Band gap, formation energy and lattice parameter c across crystals of space group R3c that contain oxygen

The table below lists the band gap, formation energy and lattice parameter c of 12 crystals of space group R3c that contain oxygen. All values were calculated with LDA in SIESTA 5.4.2.

```
crystal,band gap (eV),formation energy (eV/atom),c (Å)
NaBiO3,0.5,-1.43,14.20
LiBiO3,0.7,-1.54,14.09
CrSbO3,1.1,-1.91,13.14
CrBiO3,0.5,-1.99,12.84
AlBiO3,2.5,-2.52,12.98
AlGaO3,4.0,-2.87,13.04
TiCrO3,0.0,-2.93,13.83
ZrCdO3,2.7,-2.94,14.31
HfCdO3,2.6,-3.01,14.16
ScInO3,2.8,-3.03,14.25
ScCrO3,1.3,-3.23,13.37
TiAlO3,0.0,-3.40,13.15
```

Knowing the band gap of a crystal in this table says little about its lattice parameter c. Among the 4 entries that contain chromium, the mean band gap is 0.7 eV. Among the other entries, it is 2.0 eV.